We calculated the volumes per atom for 12 crystals of four elements and collected the results in the table below. The method was PBE+U, and the program was VASP. The mean atomic mass depended only on the formula, so it was not part of the calculated results.

```
crystal,structure,mean atomic mass (u),volume per atom (Å³)
ScCrB2O6,R-3,21.5,9.69
Sc2MnNiO6,P2_1/c,30.0,10.20
SrCrSiO5,C2/c,31.0,12.16
Mn2Zn2CrO8,Pmn2_1,32.4,10.73
Mn2GaFeO5,P6_3/mmc,35.0,12.17
Zn2CoNiO4,C2/m,39.0,9.91
KGdMo2O8,P-1,43.0,15.13
Cs2Co3SnF12,R-3m,43.9,17.53
BaCoAgF6,Cc,46.5,17.49
NdGdFe12P7,P-6,56.6,12.27
SrZr2PbO6,Pmm2,57.3,14.81
Mn2FeBi3O9,C2/m,62.4,12.68
```

The largest volume per atom in the table belonged to Cs2Co3SnF12, with 17.53 Å³, and the smallest to ScCrB2O6, with 9.69 Å³. Next we compared the volume per atom with the mean atomic mass. Crystals with a larger volume per atom mostly had a higher mean atomic mass as well, though not in every case. The trend breaks for Cs2Co3SnF12 and Mn2FeBi3O9. Although the volume per atom of Cs2Co3SnF12 is larger (17.53 Å³, compared with 12.68 Å³ for Mn2FeBi3O9), the mean atomic mass of Cs2Co3SnF12 is lower (43.9 u, compared with 62.4 u). The tendency did not hold for SrCrSiO5 and Zn2CoNiO4 either. Although SrCrSiO5 had a larger volume per atom (12.16 Å³, compared with 9.91 Å³ for Zn2CoNiO4), its mean atomic mass (31.0 u) was lower than that of Zn2CoNiO4 (39.0 u). Among the crystals, 9 contain oxygen. Their mean volume per atom was 11.94 Å³, while the others had a mean volume per atom of 15.76 Å³. Two crystals with nearly equal volume per atom were SrCrSiO5 and NdGdFe12P7 (12.16 Å³ and 12.27 Å³). Even so, the mean atomic mass of SrCrSiO5 was 31.0 u and that of NdGdFe12P7 was 56.6 u.